Mean nearest-neighbour distance, density and formation energy of crystals that contain silver

This table gives mean nearest-neighbour distance, density and formation energy for 8 crystals that contain silver. The values are not measured. They were calculated with PET-MAD-S 1.6, using UPET.

```
crystal      structure  mean nearest-neighbour distance (Å)  density (g/cm³)  formation energy (eV/atom)
AgAuPdSn2         P3m1                                2.765            10.37                      -0.097
Zn2AgAu        Heusler                                2.724            11.62                      -0.165
MgScAg2        Heusler                                2.915             6.21                      -0.256
In3AgAs2Te2      P-4m2                                2.701             5.73                      -0.374
Cs3KAg2BiSb         Pm                                3.266             4.98                      -0.461
YAgSn           P6_3mc                                2.878             7.36                      -0.684
AgPF4             Cmmm                                1.997             3.99                      -1.576
Li4AgCl5          R-3m                                2.590             2.92                      -1.791
```

The table shows a tendency for the density to increase with the formation energy. Some crystals do not fit this tendency. In3AgAs2Te2 and YAgSn do not follow this tendency. In3AgAs2Te2 has the higher formation energy (-0.374 eV/atom against -0.684 eV/atom), but its density is lower (5.73 g/cm³ against 7.36 g/cm³). Whether each of these crystals can be made is not something this kind of calculation can tell. Some of them exist only on paper.